Calculated elastic constant C33, elastic constant C11 and maximum zone-centre phonon frequency without LO shift for crystals that contain titanium

The table lists 11 crystals that contain titanium. For each one it gives the elastic constant C33, elastic constant C11 and maximum zone-centre phonon frequency without LO shift. All values were calculated with PET-OMat-S in UPET.

```
crystal      structure  C33 (GPa)  C11 (GPa)  max. phonon at Γ, no LO shift (cm⁻¹)
TiVCrN3           P3m1     361.10     422.10                                   586
Ti2TaC2N         P-3m1     453.56     481.60                                   648
TiCuAg            P3m1     190.65     151.80                                   237
TiCoCuPd          P4mm     231.67     178.22                                   269
Zr3Ti3SiGe2      P-62m     177.63     209.56                                   429
Ti3CN              R-3     367.65     334.34                                   632
Ti6NbCrC4        P-6m2     289.81     310.42                                   679
Ti4NbN5           R-3m     424.66     453.93                                   573
ZrTiSi          P4/nmm     248.05     156.60                                   332
Ti3NiRh2         P-3m1     240.30     214.97                                   226
Ti2PtSi2        P4/mbm     203.66     300.65                                   474
```

The maximum zone-centre phonon frequency without LO shift is highest for Ti6NbCrC4 (679 cm⁻¹) and lowest for Ti3NiRh2 (226 cm⁻¹). As a rule, a higher elastic constant C11 comes with a higher maximum zone-centre phonon frequency without LO shift. There may be exceptions. Not all crystals follow it. Ti4NbN5 has a higher elastic constant C11 than Ti6NbCrC4, 453.93 GPa versus 310.42 GPa. Its maximum zone-centre phonon frequency without LO shift, however, is lower: 573 cm⁻¹ versus 679 cm⁻¹. Take the 3 crystals that contain carbon. On average, their maximum zone-centre phonon frequency without LO shift is 653 cm⁻¹. The other crystals average 391 cm⁻¹.